Calculated band gaps (method LDA, code PySCF) are tabulated for 13 crystals that contain zinc. Geometries were taken from a prior relaxation with PBE. Unlike the other columns, the mean atomic mass does not come from the calculations but from the formula.

```
crystal     structure  mean atomic mass (u)  band gap (eV)
ZnCdO2          P-4m2                  52.4          0.000
ZnCdO2         P4/mmm                  52.4          0.000
ZnCu        CsCl type                  64.5          0.000
ZnCd3O4         P-43m                  58.3          0.000
ZnCd3Se4        P-43m                  89.8          0.324
ZnCdSe2         P-4m2                  83.9          0.420
ZnCd3Te4        P-43m                 114.1          0.510
ZnO       zinc blende                  40.7          0.535
ZnCdTe2         P-4m2                 108.2          0.586
ZnCdSeS          P3m1                  72.2          0.794
ZnCd3S4         P-43m                  66.4          0.888
CdZnS2          P-4m2                  60.5          1.049
MgZn3S4         P-43m                  43.6          1.945
```

Within one group, the band gap follows no monotonic course along the series ZnCd3O4 0.000 eV, ZnCd3S4 0.888 eV, ZnCd3Se4 0.324 eV, ZnCd3Te4 0.510 eV. Band gap and mean atomic mass show no consistent trend with respect to each other here. Of the entries, 4 contain sulfur. Their mean band gap is 1.169 eV, compared with 0.264 eV for the remainder.